Here we have 9 crystals of space group Amm2 that contain oxygen, and for each one the table lists the mean nearest-neighbour distance and minimum optical phonon frequency, all calculated with PBE in the unnamed code.

| crystal | mean nearest-neighbour distance (Å) | min. optical phonon at Γ (cm⁻¹) |
|---|---|---|
| BaSrZr2O6 | 2.228 | -28 |
| Ba2NbBiO6 | 2.150 | 39 |
| LaTaPb2O6 | 2.089 | 33 |
| YTaPb2O6 | 2.065 | 45 |
| ScTaPb2O6 | 2.053 | 44 |
| NaScZr2O6 | 2.039 | -83 |
| NaLuTi2O6 | 1.961 | -80 |
| TaNb2BiO10 | 1.898 | 48 |
| Be3CuO4 | 1.668 | 30 |

As for minimum optical phonon frequency and mean nearest-neighbour distance, I can't see a clear link between them in these numbers. On average, the 4 crystals that contain tantalum come to a minimum optical phonon frequency of 42 cm⁻¹, while the remaining crystals average -24 cm⁻¹.

So look at the table of phonon frequencies here. Whenever you see a negative number, read it as an imaginary frequency. That tells us the structure isn't stable in this form.